### Crystals of two elements compared by maximum atomic spin moment and density of states near the Fermi level

For 19 crystals of two elements, the following table gives the maximum atomic spin moment and density of states near the Fermi level as calculated with LDA in SIESTA 5.4.2. The structures used here come from an earlier relaxation with PBE. Keep in mind that the mean atomic mass column is taken from the formula, not from the calculations.

| crystal | max. spin moment of an atom (μB) | mean atomic mass (u) | DOS within 0.2 eV of the Fermi level (states/eV per atom) |
|---|---|---|---|
| Co3Mo (P6_3/mmc) | 0.162 | 68.2 | 1.0 |
| Co2Ru3 (P-3m1) | 0.646 | 84.2 | 1.6 |
| Ni2Pt (C2/m) | 0.671 | 104.2 | 1.7 |
| Ni3Pt (C2/c) | 0.671 | 92.8 | 1.7 |
| Ni5Pt (Pmmm) | 0.673 | 81.4 | 1.7 |
| Ni3Pt (C2/m) | 0.682 | 92.8 | 1.7 |
| Fe2O3 (R-3c) | 0.978 | 31.9 | 0.9 |
| Co2Ru (C2/m) | 1.123 | 73.0 | 1.6 |
| CoCu (WC type) | 1.516 | 61.2 | 1.2 |
| Co2Pd (C2/m) | 1.756 | 74.8 | 1.1 |
| FeTe (NiAs type) | 2.002 | 91.7 | 1.1 |
| Fe2Ni (CdI2 type) | 2.466 | 56.8 | 1.0 |
| Fe3Co (Cmmm) | 2.492 | 56.6 | 0.9 |
| FeNi (P4/mmm) | 2.580 | 57.3 | 0.7 |
| FeNi (C2/m) | 2.625 | 57.3 | 0.9 |
| FeNi3 (C2/m) | 2.706 | 58.0 | 1.3 |
| FeNi3 (Cu3Au type) | 2.890 | 58.0 | 0.8 |
| CrSb (NiAs type) | 2.972 | 86.9 | 0.6 |
| FePd3 (Cu3Au type) | 3.230 | 93.8 | 0.9 |

Of all the crystals in the table, FePd3 has the largest maximum atomic spin moment at 3.230 μB, while Co3Mo has the smallest maximum atomic spin moment at 0.162 μB. If you sort the crystals by maximum atomic spin moment, the density of states near the Fermi level generally falls as you go, if not at every single step. FeNi3 (C2/m) goes against this: its maximum atomic spin moment is larger than that of Fe2O3 (2.706 μB against 0.978 μB), yet its density of states near the Fermi level is higher (1.3 states/eV per atom against 0.9 states/eV per atom). Comparing Co2Ru with Co3Mo gives a further exception. Although Co2Ru has the larger maximum atomic spin moment of the two (1.123 μB versus 0.162 μB), its density of states near the Fermi level is higher: 1.6 states/eV per atom for Co2Ru and 1.0 states/eV per atom for Co3Mo. The 9 crystals that contain iron have a mean maximum atomic spin moment of 2.441 μB. The others average 1.087 μB.